## Crystals of space group P-4m2 that contain phosphorus: band gap and formation energy

Calculations with PBEsol in ABINIT 10.8.3 provide the band gap and formation energy of the 8 crystals of space group P-4m2 that contain phosphorus shown in the table below. It should be kept in mind that the mean atomic mass is determined by the formula, not by the calculations.

```
crystal	mean atomic mass (u)	band gap (eV)	formation energy (eV/atom)
InBP2	47	0.0	0.0324
AlPN2	21	0.0	-0.1847
Ga2SbP	73	0.3	-0.2031
Ga3InTl2P6	77	0.3	-0.1358
Ga2AsP	61	1.0	-0.3549
Al3InAs2P2	51	1.2	-0.4183
Ga3InP4	56	1.3	-0.3383
Al2Ga3InP6	47	1.3	-0.4136
```

A larger band gap is, for the most part, accompanied by a lower formation energy. Ga3InP4 departs from this tendency. Its band gap is larger than that of Al3InAs2P2 (1.3 eV against 1.2 eV), yet its formation energy is higher (-0.3383 eV/atom against -0.4183 eV/atom).

With PBEsol, calculated band gaps tend to fall below the measured values.